The table lists elastic constant C11 and mean nearest-neighbour distance for 9 crystals that contain lithium, calculated with PET-MAD-S 1.6 in UPET 0.3.1.

| crystal | C11 (GPa) | mean nearest-neighbour distance (Å) |
|---|---|---|
| LiHg2Bi (Heusler) | 32 | 3.1851 |
| LiMg7 (Im-3m) | 41 | 3.0575 |
| Li2AlIn (Heusler) | 46 | 2.8194 |
| LiAu4 (R-3m) | 161 | 2.7597 |
| Li2AlAg (F-43m) | 63 | 2.7177 |
| LiAu (CsCl type) | 54 | 2.6907 |
| Li3Ge (Fm-3m) | 45 | 2.6806 |
| BaLiH3 (cubic perovskite) | 82 | 2.1594 |
| NaLiVBiO6 (R3) | 191 | 1.9357 |

Crystals with a higher elastic constant C11 mostly have a smaller mean nearest-neighbour distance. LiAu4 is an exception: its elastic constant C11 is higher than that of Li3Ge (161 GPa against 45 GPa), yet its mean nearest-neighbour distance is larger (2.7597 Å against 2.6806 Å). The mean nearest-neighbour distance ranges from 1.9357 Å for NaLiVBiO6 to 3.1851 Å for LiHg2Bi.